Using GPAW with PBE, density and volume per atom were computed for 16 crystals that contain antimony, and these values make up the table below.

| crystal | structure | density (g/cm³) | volume per atom (Å³) |
|---|---|---|---|
| KSbP2 | Fd-3m | 1.960 | 47.191 |
| TaSbSe5 | I4mm | 3.519 | 47.025 |
| Ca2Cd2SbAsI2 | Fmm2 | 3.712 | 42.240 |
| Y4Sb2S3 | P-43m | 3.780 | 33.937 |
| Al2SbAs | Pmc2_1 | 3.902 | 26.663 |
| Al3In3Sb4As2 | Cm | 4.797 | 30.643 |
| SrSb2O6 | P-31m | 5.262 | 14.977 |
| In4Sb2AsP | P3m1 | 5.270 | 31.851 |
| InSb | zinc blende | 5.444 | 36.083 |
| AlInBiSb | R3m | 5.664 | 34.632 |
| GeSb2Te3Se | Imm2 | 5.731 | 32.199 |
| InBSb2 | R3m | 5.779 | 26.519 |
| Cu3WPb3Sb2O14 | P321 | 6.777 | 15.593 |
| ReMo3Sb2S4 | Pm | 7.286 | 19.276 |
| TaNb3Sb4 | Pmm2 | 9.214 | 21.327 |
| Re2SbS2 | P2_1/m | 9.891 | 18.746 |

Next, set volume per atom against density. On the whole, the crystals with a larger volume per atom are those with a lower density. Against the tendency, AlInBiSb combines a larger volume per atom than Al2SbAs (34.632 Å³ against 26.663 Å³) with a density that is higher (5.664 g/cm³ against 3.902 g/cm³). Although AlInBiSb has the larger volume per atom, it is the denser of the two. The reason is that its atoms are heavier on average, 118.1 u against 62.7 u for Al2SbAs, and density is the mean atomic mass divided by the volume per atom. Turning to InBSb2 and SrSb2O6, we meet another exception. The volume per atom is larger for InBSb2 (26.519 Å³) than for SrSb2O6 (14.977 Å³), yet the density of InBSb2 is higher, at 5.779 g/cm³ compared with 5.262 g/cm³ for SrSb2O6. Since density is mean atomic mass over volume per atom, the mass term decides here. The atoms of InBSb2 average 92.3 u, those of SrSb2O6 only 47.5 u, so InBSb2 is the denser of the two despite its larger volume per atom. Reading down the column, Re2SbS2 has the highest density, 9.891 g/cm³, and KSbP2 the lowest, 1.960 g/cm³. The 3 crystals that contain sulfur have a mean density of 6.986 g/cm³. The others average 5.156 g/cm³.